Change in volume per atom, distance to the site's neighbours and substitution energy of indium-doped crystals

For 11 indium-doped crystals we have calculated the change in volume per atom, distance to the site's neighbours and substitution energy with PET-OMat-S, using UPET, and the results are collected in the following table.

\begin{tabular}{lrrrrr}
\hline
crystal & crystal structure & defect & change in volume (\%) & mean distance to neighbours (Å) & substitution energy (eV) \\
\hline
ScAlO3 & R3c & In-doped, cell of 40 atoms & 4.0 & 2.1517 & 4.4 \\
Ga2CdGeN4 & I-4 & In-doped, +1.5\% biaxial strain in the (001) plane, cell of 32 atoms & 0.1 & 2.1658 & -0.3 \\
Si3Ge & P-6m2 & In-doped, cell of 32 atoms & 2.1 & 2.5469 & 1.1 \\
AlTlS2 & P6\_3/mmc & In-doped, cell of 32 atoms & 2.2 & 2.6059 & 1.4 \\
Ga2AsP & P3m1 & In-doped, cell of 36 atoms & 1.3 & 2.6065 & 0.5 \\
Mg3Se2S & Imm2 & In-doped, cell of 30 atoms & 1.3 & 2.6549 & 2.2 \\
ZnSe & P6\_3mc & In-doped, cell of 36 atoms & 2.0 & 2.6552 & 1.1 \\
Mo3Ge & Pm-3n & In-doped, cell of 32 atoms & 1.2 & 2.8306 & 1.5 \\
Au5Sn & R32 & In-doped, cell of 24 atoms & -0.4 & 2.9758 & -0.2 \\
PbSe & rock salt & In-doped, cell of 32 atoms & -0.9 & 3.0321 & 0.4 \\
La3SnO3 & C2/m & In-doped, cell of 28 atoms & 0.1 & 3.8780 & 0.7 \\
\hline
\end{tabular}

In most cases, a crystal with a larger change in volume per atom also has a higher substitution energy, though this should be read as a tendency rather than a strict rule. Looking closely, In-doped Si3Ge and In-doped Mg3Se2S do not fit the pattern. The change in volume per atom is 2.1 % for In-doped Si3Ge and 1.3 % for In-doped Mg3Se2S, while the substitution energy is 1.1 eV for In-doped Si3Ge and 2.2 eV for In-doped Mg3Se2S, so the substitution energy of In-doped Si3Ge is lower. The substitution energy ranges from -0.3 eV for In-doped Ga2CdGeN4 up to 4.4 eV for In-doped ScAlO3.

Here the defects are neutral, and any atoms added or removed are exchanged with the pure elements when computing their energies.